### Calculated density of states near the Fermi level, density, volume per atom and formation energy of crystals of space group I-4m2

The table lists density of states near the Fermi level, density, volume per atom and formation energy for 14 crystals of space group I-4m2, all calculated with r2SCAN in the unnamed plane-wave code.

```
crystal    DOS within 0.2 eV of the Fermi level (states/eV per atom)  density (g/cm³)  volume per atom (Å³)  formation energy (eV/atom)
V2Ge2SnC                                                        0.60              5.8                17.994                       0.276
NbVC                                                            0.82              6.7                12.912                      -0.402
TaNb2VC4                                                        0.43              9.0                10.724                      -0.642
BaMgSi3                                                         0.29              3.6                22.478                      -0.170
NbAl2Ni                                                         0.82              5.9                14.561                      -0.276
TiPtRuSi2                                                       0.49              8.8                15.086                      -0.676
ZrTi2WSi4                                                       0.52              5.9                16.893                      -0.244
VWC                                                             0.66             11.6                11.787                      -0.219
SrZnAu5                                                         0.35             13.7                19.639                      -0.452
ThGaSi                                                          0.65              8.5                21.387                      -0.653
VMoC                                                            0.70              7.4                11.819                      -0.258
Nb4CN2                                                          0.45              8.0                12.136                      -0.966
SiC                                                             0.22              3.1                10.686                       0.399
InAgAu2                                                         0.28             13.9                18.351                      -0.149
```

The density of states near the Fermi level does not follow the volume per atom in any clear way across these crystals. With 22.478 Å³, BaMgSi3 has the largest volume per atom in the table, while SiC has the smallest, 10.686 Å³. With a volume per atom of 17.994 Å³ and 18.351 Å³, V2Ge2SnC and InAgAu2 are close, but their density of states near the Fermi level differs clearly, 0.60 states/eV per atom against 0.28 states/eV per atom. On average, the volume per atom is 12.580 Å³ for the 7 crystals that contain carbon and 18.342 Å³ for the others.

Whether every crystal here can actually be made is not shown by these calculations. Some are known only on paper.